## Calculated density, band gap and lattice parameter a of crystals of space group P3m1 that contain iodine

Below are density, band gap and lattice parameter a of 11 crystals of space group P3m1 that contain iodine. All values were calculated with LDA in SIESTA 5.4.2.

```
crystal,density (g/cm³),band gap (eV),a (Å)
TaBiI,11.0,0.000,3.40
TaAsI,9.3,0.000,3.55
NbBiI,8.9,0.000,3.47
CuI,6.4,1.791,4.03
NbPI,6.3,0.000,3.53
SiSbI,5.6,0.000,3.98
Be2SbI,4.7,0.643,4.01
Ca2BiI,4.6,1.569,4.65
Be2AsI,4.5,1.300,3.77
Be2PI,3.8,1.364,3.68
Ca2AsI,3.7,1.885,4.33
```

Crystals with a larger band gap mostly have a larger lattice parameter a as well. An exception: Be2PI has a larger band gap than SiSbI (1.364 eV against 0.000 eV), while its lattice parameter a is smaller (3.68 Å against 3.98 Å). Be2PI 1.364 eV, Be2AsI 1.300 eV, Be2SbI 0.643 eV: only one element changes, down the group, and the band gap drops with each step.

LDA tends to underestimate volumes slightly, so the densities here are likely slightly too high.